Gap between filled and empty levels, maximum atomic spin moment and change in volume per atom in a set of nitrogen-doped crystals that contain oxygen

I calculated the gap between filled and empty levels, maximum atomic spin moment and change in volume per atom of 8 nitrogen-doped crystals that contain oxygen with PBE in VASP and list the results in the table below.

| crystal | crystal structure | defect | gap between filled and empty levels (eV) | max. spin moment of an atom (μB) | change in volume (%) |
|---|---|---|---|---|---|
| TiV2MoO10 | P4mm | N-doped, cell of 28 atoms | 0.00 | 0.58 | -1.287 |
| GeSnO4 | Cmmm | N-doped, cell of 24 atoms | 0.69 | 0.55 | 0.919 |
| AlGaO3 | Cm | N-doped, cell of 30 atoms | 1.46 | 0.55 | 0.768 |
| LaBO3 | P2_1/m | N-doped, cell of 30 atoms | 0.96 | 0.50 | 0.594 |
| PbTiO3 | Cmm2 | N-doped, +1% biaxial strain in the (110) plane, cell of 30 atoms | 0.25 | 0.45 | -0.156 |
| ScTa2AlO8 | Imm2 | N-doped, cell of 36 atoms | 0.55 | 0.44 | 0.533 |
| MgZnO2 | P3m1 | N-doped, cell of 48 atoms | 0.00 | 0.43 | 0.421 |
| MgZn2O3 | Cm | N-doped, cell of 36 atoms | 0.08 | 0.41 | 0.197 |

In general, the change in volume per atom is larger where the gap between filled and empty levels is larger, although the trend is not strict. An exception is found for N-doped PbTiO3 and N-doped MgZnO2: the gap between filled and empty levels of N-doped PbTiO3 is larger (0.25 eV against 0.00 eV), yet its change in volume per atom is smaller (-0.156 % against 0.421 %). At the upper end of the change in volume per atom values lies N-doped GeSnO4 with 0.919 %. At the lower end lies N-doped TiV2MoO10 with -1.287 %.